Substitution energy and density of states near the Fermi level for a set of lead-doped crystals

The table below gives the substitution energy and density of states near the Fermi level of 17 lead-doped crystals. All values were calculated with r2SCAN in VASP.

```
crystal     crystal structure                      defect  substitution energy (eV)  DOS within 0.4 eV of the Fermi level (states/eV per atom)
Sn                    diamond  Pb-doped, cell of 32 atoms                     0.282                                                      0.068
GaInSb2                   R3m  Pb-doped, cell of 32 atoms                     1.115                                                      0.120
CuAsS                    Pnma  Pb-doped, cell of 48 atoms                     0.114                                                      0.153
Al3Pt2                  P-3m1  Pb-doped, cell of 45 atoms                     2.636                                                      0.173
ZrHfN2                  P-6m2  Pb-doped, cell of 36 atoms                     6.907                                                      0.246
CaCuP                P6_3/mmc  Pb-doped, cell of 24 atoms                     2.832                                                      0.259
Hf3Ti3C2N4                 Cm  Pb-doped, cell of 36 atoms                     7.687                                                      0.263
HfTi2CN2                 Imm2  Pb-doped, cell of 30 atoms                     8.343                                                      0.337
VO2                  P4_2/mnm  Pb-doped, cell of 24 atoms                     5.628                                                      0.351
ZrTiN2                   R-3m  Pb-doped, cell of 28 atoms                     7.875                                                      0.360
MoN                  P6_3/mmc  Pb-doped, cell of 32 atoms                     6.436                                                      0.440
TiH2                 fluorite  Pb-doped, cell of 24 atoms                     4.926                                                      0.449
NbWMo                    P3m1  Pb-doped, cell of 27 atoms                     2.764                                                      0.536
AlCo                CsCl type  Pb-doped, cell of 32 atoms                     4.161                                                      0.557
Th2Sn3Bi3                R-3m  Pb-doped, cell of 32 atoms                     0.036                                                      0.561
AlRu                CsCl type  Pb-doped, cell of 32 atoms                     2.286                                                      0.587
Ti5Ga4               P6_3/mcm  Pb-doped, cell of 36 atoms                     0.718                                                      0.925
```

The substitution energy ranges from 0.036 eV for Pb-doped Th2Sn3Bi3 to 8.343 eV for Pb-doped HfTi2CN2. For this set of crystals, the substitution energy and the density of states near the Fermi level appear to vary independently of each other. If we separate the 5 crystals that contain nitrogen from the rest, their mean substitution energy is 7.450 eV, against 2.292 eV for the rest. All defects considered here are neutral. Their energies refer to atoms exchanged with the pure elements.